### Point defects in crystals that contain selenium and their calculated maximum shift of a host atom and defect formation energy

For 9 point defects in crystals that contain selenium, the maximum shift of a host atom and defect formation energy given below were obtained from PET-MAD-S 1.6 calculations performed in UPET 0.3.1.

\begin{tabular}{lrrrr}
\hline
crystal & crystal structure & defect & max. shift of a host atom (Å) & defect formation energy (eV) \\
\hline
NaCuSe & P4/nmm & Se vacancy, cell of 23 atoms & 1.167 & 2.975 \\
HfSiSe & P4/nmm & Se vacancy, −1\% biaxial strain in the (001) plane, cell of 23 atoms & 0.054 & 3.984 \\
AlInCu2Se4 & I-4 & Al interstitial, cell of 33 atoms & 1.313 & 2.543 \\
WTeSe & – & Se vacancy, sheet, cell of 35 atoms & 0.278 & 3.075 \\
W2MoSeS5 & – & S-on-W antisite (next to 5 S and 1 Se), sheet, cell of 27 atoms & 0.134 & 5.530 \\
AlGaAg2Se4 & I-4 & Ag-on-Ga antisite, cell of 32 atoms & 0.189 & 2.432 \\
InCuSe2 & I-42d & Cu interstitial, cell of 33 atoms & 0.232 & 1.380 \\
HgCdSe2 & R3m & Se-on-Hg antisite, cell of 28 atoms & 0.139 & 1.873 \\
WSeS & – & Se-on-S antisite, sheet, cell of 36 atoms & 0.053 & 0.463 \\
\hline
\end{tabular}

The table reveals no consistent connection between maximum shift of a host atom and defect formation energy. The Se vacancy in HfSiSe and the Se-on-S antisite in WSeS have nearly the same maximum shift of a host atom (0.054 Å and 0.053 Å), but their defect formation energy differs clearly: 3.984 eV against 0.463 eV.